# Computed band gap, electron affinity and ionisation energy of films that contain oxygen

The table lists band gap, electron affinity and ionisation energy for 7 films that contain oxygen, calculated at the HSEsol level with the unnamed plane-wave code. Geometries come from an earlier relaxation with HSE06.

```json
[
  {"crystal": "ScHfTaO6(100)", "crystal structure": "P4_2nm", "film": "4.8 Å", "band gap (eV)": 5.561, "electron affinity (eV)": 3.3, "ionisation energy (eV)": 8.880},
  {"crystal": "YTaO4(110)", "crystal structure": "C2/c", "film": "9.5 Å", "band gap (eV)": 5.313, "electron affinity (eV)": 1.0, "ionisation energy (eV)": 6.291},
  {"crystal": "ZrGe2O6(10-11)", "crystal structure": "P-31m", "film": "12.4 Å", "band gap (eV)": 4.958, "electron affinity (eV)": 3.3, "ionisation energy (eV)": 8.304},
  {"crystal": "ZnGeO3(001)", "crystal structure": "Pnma", "film": "10.0 Å", "band gap (eV)": 3.095, "electron affinity (eV)": 5.0, "ionisation energy (eV)": 8.132},
  {"crystal": "Sr2ScBiO6(11-20)", "crystal structure": "R-3", "film": "5.8 Å", "band gap (eV)": 2.976, "electron affinity (eV)": 3.4, "ionisation energy (eV)": 6.391},
  {"crystal": "CuWO4(010)", "crystal structure": "P2/c", "film": "5.5 Å", "band gap (eV)": 2.622, "electron affinity (eV)": 5.7, "ionisation energy (eV)": 8.312},
  {"crystal": "SnPb3O6(11-20)", "crystal structure": "R-3", "film": "5.9 Å", "band gap (eV)": 2.535, "electron affinity (eV)": 3.4, "ionisation energy (eV)": 5.930}
]
```

The band gap ranges from 2.535 eV for SnPb3O6(11-20) to 5.561 eV for ScHfTaO6(100). A larger band gap tends to go with a smaller electron affinity. Counter to this, the electron affinity of ZnGeO3(001) (5.0 eV) is larger than that of SnPb3O6(11-20) (3.4 eV), although ZnGeO3(001) has the larger band gap (3.095 eV against 2.535 eV).